# Data brief: density of states near the Fermi level and defect formation energy of point defects in crystals that contain lead

This brief covers 12 point defects in crystals that contain lead. Their density of states near the Fermi level and defect formation energy were calculated with r2SCAN, run in VASP 6.6.1.

| crystal | crystal structure | defect | DOS within 0.4 eV of the Fermi level (states/eV per atom) | defect formation energy (eV) |
|---|---|---|---|---|
| Ca3La3Pb2 | R-3m | Pb vacancy (site 2 of 2), cell of 31 atoms | 0.853 | 3.59 |
| ZnPd6Pb | P4/mmm | Pd-on-Pb antisite, cell of 32 atoms | 0.846 | 1.03 |
| Y5Pb3 | P6_3/mcm | H interstitial, cell of 33 atoms | 0.576 | -0.65 |
| Li3Pb | Fm-3m | Pb vacancy, cell of 31 atoms | 0.311 | 1.61 |
| SiGe2Pb | Cm | Pb vacancy (site 2 of 2), cell of 31 atoms | 0.257 | 2.03 |
| Si2Pb3C | I-4m2 | Si vacancy, cell of 29 atoms | 0.248 | -0.58 |
| Li7Pb2 | Cmmm | Li-on-Pb antisite (next to 13 Li and 1 Pb), cell of 36 atoms | 0.208 | 1.93 |
| GePb4C3 | P-4m2 | C-on-Pb antisite (next to 2 C), cell of 32 atoms | 0.191 | -1.41 |
| Ag5Pb2O6 | P-31m | Ag-on-Pb antisite, cell of 26 atoms | 0.148 | 2.95 |
| Ge7Pb | Pmm2 | Li interstitial, cell of 33 atoms | 0.130 | 0.00 |
| Ag5SnPbO6 | P312 | Pb interstitial, cell of 27 atoms | 0.117 | 1.10 |
| Ba3HfPb2O9 | P4/mmm | Hf-on-Ba antisite (site 2 of 2), cell of 30 atoms | 0.105 | 4.85 |

Sorting by density of states near the Fermi level does not bring the defect formation energy into any clear order. Averaged over the 3 crystals that contain oxygen, the defect formation energy is 2.97 eV. The remaining crystals average 0.84 eV. All defects are neutral. Their energies refer to atoms exchanged with the pure elements.